### Comparing basal-plane Drude plasma energy, density of states near the Fermi level, density and mean nearest-neighbour distance across crystals that contain carbon

To get a feel for how such data can be read, we start from a table of 11 crystals that contain carbon. Their basal-plane Drude plasma energy, density of states near the Fermi level, density and mean nearest-neighbour distance were calculated with PBEsol in GPAW.

```
crystal	basal-plane Drude plasma energy (eV)	DOS within 0.2 eV of the Fermi level (states/eV per atom)	density (g/cm³)	mean nearest-neighbour distance (Å)
HfWMoC3 (P3m1)	5.307	0.474	12.665	2.190
TaNbCN (R3m)	8.001	0.293	11.510	2.179
TaMoC2 (P-3m1)	5.041	0.567	11.486	2.216
HfTiWC3 (P3m1)	4.336	0.264	11.478	2.190
Hf2TiC3 (P-3m1)	3.543	0.147	10.573	2.248
ZrHfCN (P3m1)	3.728	0.317	10.168	2.287
TiTaC2 (R3m)	4.278	0.353	7.865	2.047
NbC (WC type)	5.659	0.803	7.709	2.255
ZrNb2C3 (P-3m1)	5.577	0.313	7.541	2.245
Zr2VC3 (P-3m1)	3.470	0.406	6.577	2.226
TiNbC2 (R-3m)	5.706	0.314	6.538	2.179
```

If we sort the table by density of states near the Fermi level, NbC comes out on top with 0.803 states/eV per atom, and Hf2TiC3 sits at the bottom with 0.147 states/eV per atom. If we compare the density of states near the Fermi level with the mean nearest-neighbour distance, no clear pattern appears in these data. Among the crystals listed, 4 contain titanium. Their density of states near the Fermi level averages 0.270 states/eV per atom, compared with 0.453 states/eV per atom for the others.